# Elastic constant C11, elastic constant C12 and c-axis lattice thermal conductivity at 300 K, calculated for crystals of space group I-42d that contain arsenic

For 7 crystals of space group I-42d that contain arsenic, elastic constant C11, elastic constant C12 and c-axis lattice thermal conductivity at 300 K were calculated with PBEsol in VASP, and the table gives the results.

```
crystal,C11 (GPa),C12 (GPa),c-axis lattice thermal conductivity at 300 K (W/(m K))
In2BiAs,61.8,35,4
CdGeAs2,89.1,48,7
MgGeAs2,85.8,44,9
MgSiAs2,99.5,46,11
ZnGeAs2,104.7,50,19
GaAlAs2,108.6,52,33
In2AsP,86.0,48,35
```

At the ends of the elastic constant C12 range stand In2BiAs, with 35 GPa, and GaAlAs2, with 52 GPa. Broadly, elastic constant C12 rises with elastic constant C11. MgSiAs2 and In2AsP go against this tendency. The elastic constant C11 of MgSiAs2 is 99.5 GPa and that of In2AsP is 86.0 GPa, but the elastic constant C12 of MgSiAs2, 46 GPa, is lower than that of In2AsP, 48 GPa.